The table below lists the heat capacity at 300 K and elastic constant C12 of 16 crystals of the CsCl type, as calculated with PET-OMAD-S in UPET.

<table>
<tr><th>crystal</th><th>isobaric heat capacity at 300 K (J/(K·mol of atoms))</th><th>C12 (GPa)</th></tr>
<tr><td>BeAu</td><td>23.6</td><td>132.6</td></tr>
<tr><td>MgHg</td><td>25.3</td><td>46.8</td></tr>
<tr><td>CaPd</td><td>24.8</td><td>53.2</td></tr>
<tr><td>TiRu</td><td>23.1</td><td>110.9</td></tr>
<tr><td>BeNi</td><td>19.8</td><td>148.7</td></tr>
<tr><td>ScRh</td><td>23.8</td><td>112.1</td></tr>
<tr><td>ScAl</td><td>23.0</td><td>65.1</td></tr>
<tr><td>RbCl</td><td>27.1</td><td>8.0</td></tr>
<tr><td>AlCo</td><td>21.7</td><td>126.5</td></tr>
<tr><td>YMg</td><td>24.2</td><td>35.4</td></tr>
<tr><td>BaZn</td><td>25.3</td><td>15.0</td></tr>
<tr><td>SrMg</td><td>25.1</td><td>16.0</td></tr>
<tr><td>LiTl</td><td>24.7</td><td>25.5</td></tr>
<tr><td>ZrZn</td><td>24.2</td><td>102.6</td></tr>
<tr><td>ScZn</td><td>24.2</td><td>60.6</td></tr>
<tr><td>MnSi</td><td>21.6</td><td>190.9</td></tr>
</table>

The heat capacity at 300 K is highest for RbCl, which reaches 27.1 J/(K·mol of atoms), and lowest for BeNi, which has 19.8 J/(K·mol of atoms). In most cases, the crystals whose heat capacity at 300 K is higher are those whose elastic constant C12 is lower. One exception is ScRh. Its heat capacity at 300 K of 23.8 J/(K·mol of atoms) exceeds the 23.0 J/(K·mol of atoms) of ScAl, while its elastic constant C12, at 112.1 GPa, is higher than that of ScAl, at 65.1 GPa.